The table below collects the outward shift of the neighbours, maximum shift of a host atom and defect formation energy of 9 point defects in crystals that contain zirconium, all of which were calculated with SevenNet-l3i5+D3(BJ) in SevenNet.

```json
[
  {"crystal": "ZrSnC2", "crystal structure": "P3m1", "defect": "Zr vacancy (site 3 of 4), cell of 47 atoms", "mean outward shift of neighbours (Å)": 0.350, "max. shift of a host atom (Å)": 0.916, "defect formation energy (eV)": 7.6},
  {"crystal": "ZrHfO4", "crystal structure": "Pc", "defect": "O vacancy (site 4 of 4), cell of 23 atoms", "mean outward shift of neighbours (Å)": -0.017, "max. shift of a host atom (Å)": 0.153, "defect formation energy (eV)": 6.8},
  {"crystal": "Zr2Hf2Se7S", "crystal structure": "Pm", "defect": "Hf vacancy (next to 1 S and 5 Se), cell of 23 atoms", "mean outward shift of neighbours (Å)": 0.082, "max. shift of a host atom (Å)": 0.946, "defect formation energy (eV)": 6.4},
  {"crystal": "ZrO2", "crystal structure": "CdI2 type", "defect": "Zr vacancy, cell of 26 atoms", "mean outward shift of neighbours (Å)": 0.412, "max. shift of a host atom (Å)": 0.989, "defect formation energy (eV)": 3.9},
  {"crystal": "Zr3GeO8", "crystal structure": "I-42m", "defect": "O vacancy (4-fold site), cell of 23 atoms", "mean outward shift of neighbours (Å)": -0.308, "max. shift of a host atom (Å)": 0.309, "defect formation energy (eV)": 3.9},
  {"crystal": "ZrHfS4", "crystal structure": "P-3m1", "defect": "S vacancy (next to 3 Hf), +1.5% biaxial strain in the (0001) plane, cell of 23 atoms", "mean outward shift of neighbours (Å)": 0.178, "max. shift of a host atom (Å)": 0.178, "defect formation energy (eV)": 3.8},
  {"crystal": "ZrTiSe2S2", "crystal structure": "P3m1", "defect": "S vacancy (next to 3 Ti), −3% biaxial strain in the (0001) plane, cell of 23 atoms", "mean outward shift of neighbours (Å)": 0.141, "max. shift of a host atom (Å)": 0.142, "defect formation energy (eV)": 2.9},
  {"crystal": "ZrHf3O8", "crystal structure": "Pmmm", "defect": "Zr-on-Hf antisite (site 3 of 3), cell of 24 atoms", "mean outward shift of neighbours (Å)": 0.022, "max. shift of a host atom (Å)": 0.024, "defect formation energy (eV)": 0.8},
  {"crystal": "ZrHf3Se3S5", "crystal structure": "Cm", "defect": "Se-on-S antisite (site 2 of 5), cell of 24 atoms", "mean outward shift of neighbours (Å)": 0.034, "max. shift of a host atom (Å)": 0.044, "defect formation energy (eV)": 0.5}
]
```

The highest defect formation energy in the table is found for the Zr vacancy in ZrSnC2, namely 7.6 eV, and the lowest for the Se-on-S antisite in ZrHf3Se3S5, namely 0.5 eV. As a rough tendency, rather than a strict rule, the maximum shift of a host atom is larger for those crystals whose defect formation energy is higher. The O vacancy in ZrHfO4 runs against this tendency: its defect formation energy of 6.8 eV is higher than that of the Zr vacancy in ZrO2 (3.9 eV), yet its maximum shift of a host atom, 0.153 Å, is smaller than the 0.989 Å found for the Zr vacancy in ZrO2.

Each defect is neutral, and its energy is calculated for atoms exchanged with the pure elements.